## Films that contain fluorine: ionisation energy, minimum direct gap and surface energy

Here we have 8 films that contain fluorine, and for each one the ionisation energy, minimum direct gap and surface energy were calculated with PBEsol, using GPAW 26.7.0.

```
crystal         crystal structure   film  ionisation energy (eV)  minimum direct gap (eV)  surface energy (J/m²)
CsBrF(110)                 I4/mmm  9.1 Å                    5.70                    2.673                    0.1
Na4H3F(110)                P4/mmm  7.1 Å                    4.23                    3.526                    0.2
Cs2HF(11-20)                 R-3m  6.5 Å                    3.17                    2.409                    0.2
Cs2SnF6(11-20)              P-3m1  6.3 Å                    7.70                    5.504                    0.3
KYF4(11-20)                  R-3m  7.9 Å                    7.64                    6.505                    0.4
PbF2(111)                fluorite  3.4 Å                    6.22                    4.111                    0.5
CaCdF4(11-20)                R-3m  5.7 Å                    6.72                    4.035                    0.6
ZrSiN2F2(010)                Fdd2  4.9 Å                    6.28                    2.655                    1.0
```

The minimum direct gap and the ionisation energy go the same way on the whole, in that the larger the one, the higher the other, as a rule rather than without fail. The tendency does not hold for every pair. Na4H3F(110) has the larger minimum direct gap (3.526 eV against 2.655 eV for ZrSiN2F2(010)), yet its ionisation energy of 4.23 eV is lower than that of ZrSiN2F2(010), at 6.28 eV.